## Maximum zone-centre phonon frequency without LO shift and minimum optical phonon frequency for a set of crystals that contain strontium

For 13 crystals that contain strontium, the maximum zone-centre phonon frequency without LO shift and minimum optical phonon frequency were calculated with UPET 0.3.1 at the PET-OMAD-S level and are given in the table. The column of mean atomic mass is derived from the formula of each crystal rather than calculated.

```
crystal	mean atomic mass (u)	max. phonon at Γ, no LO shift (cm⁻¹)	min. optical phonon at Γ (cm⁻¹)
SrN2 (I4/mmm)	38.5	1554.22	245.6
Sr2ScVO6 (P4/mmm)	36.7	788.20	-350.9
SrSnO3 (cubic perovskite)	50.9	689.97	53.5
SrNbO3 (cubic perovskite)	45.7	611.79	77.8
SrAuO2 (P4/mmm)	79.1	534.96	15.4
Sr3Nb4Pb3S16 (C2/m)	68.0	474.89	-48.6
SrTi2SnS6 (P4/mmm)	49.4	402.13	-142.3
Sr2Zr2P3Cl3 (Amm2)	55.7	400.00	-50.6
SrAgAs (P4_2/mmc)	90.1	314.53	-84.8
SrZn4S5 (R-3m)	50.9	306.89	-84.2
SrRu2As2 (I4/mmm)	87.9	276.33	105.7
KSr2AsI2 (P-6m2)	90.5	190.69	45.4
SrBr2 (fluorite)	82.5	110.55	104.6
```

With 1554.22 cm⁻¹, SrN2 has the highest maximum zone-centre phonon frequency without LO shift in the table, while SrBr2 has the lowest, 110.55 cm⁻¹. For most crystals in the table, a higher maximum zone-centre phonon frequency without LO shift corresponds to a lower mean atomic mass. One exception is SrAuO2. Its maximum zone-centre phonon frequency without LO shift is higher than that of SrZn4S5 (534.96 cm⁻¹ against 306.89 cm⁻¹), but its mean atomic mass, 79.1 u, is higher than that of SrZn4S5, 50.9 u. Of the crystals in the table, 3 contain arsenic. Their mean maximum zone-centre phonon frequency without LO shift is 260.52 cm⁻¹, while that of the others is 587.36 cm⁻¹. In the table of phonon frequencies, a negative value denotes an imaginary frequency. An imaginary frequency indicates that the structure is not stable in this form.